The following table gives the density, formation energy and mean nearest-neighbour distance of 12 crystals of space group P3m1. The values are results of MACE-MPA-0+D3(BJ) calculations carried out in MACE.

| crystal | density (g/cm³) | formation energy (eV/atom) | mean nearest-neighbour distance (Å) |
|---|---|---|---|
| MgZnPI | 3.89 | −0.51 | 2.43 |
| Mg3ZnO4 | 3.52 | −2.52 | 1.97 |
| MgBeO2 | 2.87 | −2.68 | 1.72 |
| Hf2TiSnO8 | 3.14 | −2.81 | 1.89 |
| CuAsPCl | 4.66 | −0.21 | 2.44 |
| CuSbPBr | 5.83 | −0.17 | 2.56 |
| ScAl2N3 | 3.33 | −1.50 | 1.93 |
| Zn2CdSe3 | 5.37 | −0.63 | 2.49 |
| Hf2SeS3 | 6.60 | −1.62 | 2.55 |
| Si7SnC8 | 3.88 | −0.13 | 1.90 |
| Sn5SeS9 | 4.71 | −0.54 | 2.58 |
| La2YAlO6 | 5.95 | −3.28 | 2.22 |

The mean nearest-neighbour distance ranges from 1.72 Å for MgBeO2 to 2.58 Å for Sn5SeS9. On the whole, the density is higher where the mean nearest-neighbour distance is larger. A departure from this is found for Sn5SeS9 and La2YAlO6. Although the mean nearest-neighbour distance of Sn5SeS9 is larger (2.58 Å versus 2.22 Å), its density is lower (4.71 g/cm³ versus 5.95 g/cm³). With nearly equal mean nearest-neighbour distance, 2.55 Å for Hf2SeS3 and 2.58 Å for Sn5SeS9, the two crystals differ clearly in density: 6.60 g/cm³ against 4.71 g/cm³.